This table gives distance to the site's neighbours and change in volume per atom for 9 point defects in crystals that contain copper. None of these values are measured. They come from PET-OMat-S calculations carried out in UPET.

```
crystal	crystal structure	defect	mean distance to neighbours (Å)	change in volume (%)
CaCuP	P6_3/mmc	Pb-doped, cell of 24 atoms	2.67	6.03
Cu	fcc	Cd-doped, cell of 27 atoms	2.63	2.88
CuBr	zinc blende	Mn-doped, cell of 32 atoms	2.53	1.62
LaCu2Si2	I4/mmm	Ge-doped, cell of 25 atoms	2.51	0.65
Al6CuAg	Pmmm	Pd-doped, cell of 32 atoms	2.78	0.35
CuCSN	R3m	12.5% Co	1.90	0.26
Cu3Au	Cu3Au type	Pt-doped, cell of 32 atoms	2.64	-0.52
SrMgCuSb2	P3m1	Si-doped, cell of 30 atoms	2.57	-1.49
Fe2Ni2CuAu	Pm	25% Zn	2.61	-1.80
```

The change in volume per atom is largest for Pb-doped CaCuP (6.03 %) and smallest for Fe2Ni2CuAu with 25% Zn (−1.80 %). In this table there is no clear relation between the distance to the site's neighbours and the change in volume per atom. Pb-doped CaCuP and Pt-doped Cu3Au have nearly the same distance to the site's neighbours (2.67 Å and 2.64 Å) but clearly different changes in volume per atom: 6.03 % and −0.52 %.